Here are 12 crystals that contain tin with their maximum zone-centre phonon frequency without LO shift, elastic constant C11, elastic constant C12 and elastic constant C44, calculated with PBEsol using CP2K 2026.2.

```
crystal            max. phonon at Γ, no LO shift (cm⁻¹)  C11 (GPa)  C12 (GPa)  C44 (GPa)
Ni2AgSn (Heusler)                                   201        160        143       79.6
PdSnBr6 (R-3)                                       224         40         17       15.0
SnPbPCl (R3m)                                       226         76         26       29.5
LiCdAuSn (F-43m)                                    247         70         69       27.2
Ge7Sn8C (F-43m)                                     395         76         36       33.6
Ti3SnS8 (P-4)                                       444         28          6       13.6
SiSn (P6_3/mmc)                                     445        110         35       29.4
Si3Sn (P-4m2)                                       449        139         25       55.5
ZnSnO3 (R32)                                        602        260        142       49.3
Sn3N4 (I-43d)                                       661        103         68       74.3
GeSnC6 (P-42m)                                      981        378        143      194.3
SrAlSnH (P3m1)                                     1238        111         30       30.3
```

Although ZnSnO3 and GeSnC6 are nearly matched in elastic constant C12 (142 GPa and 143 GPa), their elastic constant C44 is quite different, 49.3 GPa for ZnSnO3 and 194.3 GPa for GeSnC6. There is a tendency for a higher elastic constant C12 to come with a higher elastic constant C44. Against this, LiCdAuSn has a higher elastic constant C12 than Si3Sn (69 GPa against 25 GPa), while its elastic constant C44 is lower: 27.2 GPa against 55.5 GPa. These results don't settle which of the crystals can be made. A few of them exist only on paper.